# Results for point defects in crystals that contain aluminium: maximum gap near the Fermi level and substitution energy

Calculated maximum gap near the Fermi level and substitution energy for 12 point defects in crystals that contain aluminium are tabulated here. Method: PBEsol, program: Quantum ESPRESSO.

```
crystal,crystal structure,defect,max. gap near the Fermi level (eV),substitution energy (eV)
Al2Ga3InN6,P-4m2,"Pb-doped, cell of 48 atoms",1.05,2.402
Li2AlGaO4,C2/m,"Si-doped, cell of 32 atoms",4.49,0.777
AlGaO3,R3,"Zn-doped, cell of 40 atoms",3.59,5.824
GaAl3N4,Pm-3m,"Zn-doped, cell of 32 atoms",2.04,1.674
AlGaCu2O4,P-3m1,"Ge-doped, −1.2% biaxial strain in the (0001) plane, cell of 32 atoms",0.77,5.351
GaAlN2,Cm,"Zn-doped, cell of 36 atoms",2.66,4.381
Sc2Al2InN5,R3m,"Zn-doped, cell of 40 atoms",0.82,0.608
AlAgO2,P6_3/mmc,"Cd-doped, cell of 32 atoms",1.21,7.451
ScAlIn2O6,P-6m2,"Cl-doped, cell of 30 atoms",1.85,4.382
Al2GaIn2P5,R3m,"Si-doped, cell of 30 atoms",1.07,1.776
Y2AlGaO6,R3,"Hf-doped, cell of 40 atoms",3.94,1.903
Al4GaP5,I-4,"Si-doped, cell of 30 atoms",1.19,2.693
```

Cd-doped AlAgO2 has the highest substitution energy (7.451 eV), Zn-doped Sc2Al2InN5 the lowest (0.608 eV). No clear link between the substitution energy and the maximum gap near the Fermi level is visible here. Crystals that contain oxygen, 6 in all, show a mean substitution energy of 4.281 eV. For the others the mean is 2.256 eV. Neutral defects only, with the pure elements as the source and sink of atoms.